For 12 point defects in crystals that contain aluminium, we calculated the defect formation energy, maximum atomic spin moment and outward shift of the neighbours with PBEsol in Quantum ESPRESSO 7.5, and the results are collected in the table below.

```
crystal     crystal structure                                      defect  defect formation energy (eV)  max. spin moment of an atom (μB)  mean outward shift of neighbours (Å)
Al4Co3Ir               P4/mmm         Co-on-Ir antisite, cell of 32 atoms                          0.70                              0.00                                -0.052
Al2FeB6                  C2/m          B-on-Al antisite, cell of 27 atoms                          2.07                              1.80                                -0.015
CrAlFe2               Heusler         Cr-on-Fe antisite, cell of 32 atoms                          0.24                              0.00                                -0.009
Al2GaP3                  P3m1          P-on-Ga antisite, cell of 24 atoms                          2.50                              0.01                                 0.011
Zn2Al3GaO8               R-3m                Zn vacancy, cell of 27 atoms                          6.50                              0.40                                 0.085
LiAlO2                   R-3m                Al vacancy, cell of 27 atoms                         11.78                              0.35                                 0.123
Al4GeO8                  C2/m  Al vacancy (4-fold site), cell of 25 atoms                         12.23                              0.54                                 0.155
GaAl3N4                 P-43m                Ga vacancy, cell of 31 atoms                          7.65                              0.44                                 0.162
Al3InO6                    R3  Al vacancy (site 2 of 3), cell of 39 atoms                         11.97                              0.30                                 0.172
AlGaO3                     Cm  Ga vacancy (6-fold site), cell of 29 atoms                          9.63                              0.41                                 0.191
GaAlN2                 Pmc2_1                Al vacancy, cell of 31 atoms                          9.42                              0.45                                 0.200
Mg3Al2O6                  R3m  Al vacancy (6-fold site), cell of 43 atoms                         10.81                              0.44                                 0.275
```

Of all entries, the Al vacancy in Mg3Al2O6 has the largest outward shift of the neighbours (0.275 Å) and the Co-on-Ir antisite in Al4Co3Ir the smallest (-0.052 Å). Crystals with a higher defect formation energy tend to have a larger outward shift of the neighbours as well.

Exceptions do occur. The Al vacancy in Al4GeO8 has a higher defect formation energy than the Al vacancy in GaAlN2 (12.23 eV against 9.42 eV), yet its outward shift of the neighbours is smaller (0.155 Å against 0.200 Å). Of the crystals in the table, 6 contain oxygen. Their mean outward shift of the neighbours is 0.167 Å, whereas that of the others is 0.050 Å. Only neutral defects are treated, and their energies correspond to atoms exchanged with the pure elements.